The table below lists the maximum atomic spin moment and gap between filled and empty levels of 9 point defects in crystals that contain oxygen, calculated with PBE in CP2K.

```
crystal    crystal structure                                                               defect  max. spin moment of an atom (μB)  gap between filled and empty levels (eV)
SiO2                  P6_322                                            N-doped, cell of 36 atoms                               0.8                                      0.00
Ba2I2O                  Ibam                                                             12.5% Te                               0.8                                      0.50
MnO2                  P4_2nm                                            H-doped, cell of 36 atoms                               3.2                                      0.03
Mg2B2O5                  P-1                                                                10% N                               0.9                                      1.09
AlGaIn2O6              P-6m2                                           Cd-doped, cell of 30 atoms                               0.1                                      0.00
TiSiO4                  Cmmm  Si vacancy, −2% biaxial strain in the (001) plane, cell of 23 atoms                               1.0                                      0.00
HfSiO4              I4_1/amd                                                             12.5% Nb                               1.0                                      1.15
Li2Si2O5                Ccc2                                            B-doped, cell of 36 atoms                               0.6                                      0.42
HfO2                P4_2/nmc                         25% N, +1% biaxial strain in the (001) plane                               0.9                                      0.34
```

Plotting the maximum atomic spin moment against the gap between filled and empty levels for these entries gives no recognizable trend.